**Calculated volume per atom, density and formation energy of crystals that contain silicon**

For 14 crystals that contain silicon, the volume per atom, density and formation energy were calculated with PBE in GPAW 26.7.0. The values are collected in the following table. The mean atomic mass requires no calculation, since it is determined by the formula alone.

| crystal | mean atomic mass (u) | volume per atom (Å³) | density (g/cm³) | formation energy (eV/atom) |
|---|---|---|---|---|
| Si11Ge (Pmm2) | 32 | 20.77 | 2.54 | 0.01 |
| Si7Ge (R3) | 34 | 18.67 | 2.99 | 0.17 |
| Si5Ge2SnC4 (Pmm2) | 38 | 14.60 | 4.29 | 0.32 |
| SiGe (R3m) | 50 | 22.08 | 3.79 | 0.02 |
| NbNiSi (half-Heusler) | 60 | 15.18 | 6.55 | −0.39 |
| TaAlSiC (R3m) | 62 | 13.35 | 7.71 | −0.20 |
| SiPb3O8 (Cmmm) | 65 | 12.75 | 8.44 | −1.16 |
| Si2Ge3Sn (I-4m2) | 65 | 24.43 | 4.45 | 0.07 |
| Si4Ge6SnPb (C222) | 73 | 24.85 | 4.87 | 0.12 |
| HfTaMo2Si4 (Pmmm) | 83 | 15.57 | 8.85 | −0.20 |
| Ta2PtWSi4 (Pm) | 107 | 15.22 | 11.64 | −0.20 |
| Ni2Pt4Si3 (Amm2) | 109 | 13.69 | 13.23 | −0.61 |
| SiGe7Pb4 (P3m1) | 114 | 29.46 | 6.41 | 0.24 |
| Ag2HgSiTe4 (I-42m) | 119 | 32.34 | 6.13 | −0.12 |

For most pairs of crystals, the one with the higher density has the lower formation energy. The trend does not hold for SiGe7Pb4 and Si11Ge. Although the density of SiGe7Pb4 is higher, at 6.41 g/cm³ compared with 2.54 g/cm³, its formation energy is higher: 0.24 eV/atom against 0.01 eV/atom. The highest formation energy in the table belongs to Si5Ge2SnC4 (0.32 eV/atom), the lowest to SiPb3O8 (−1.16 eV/atom).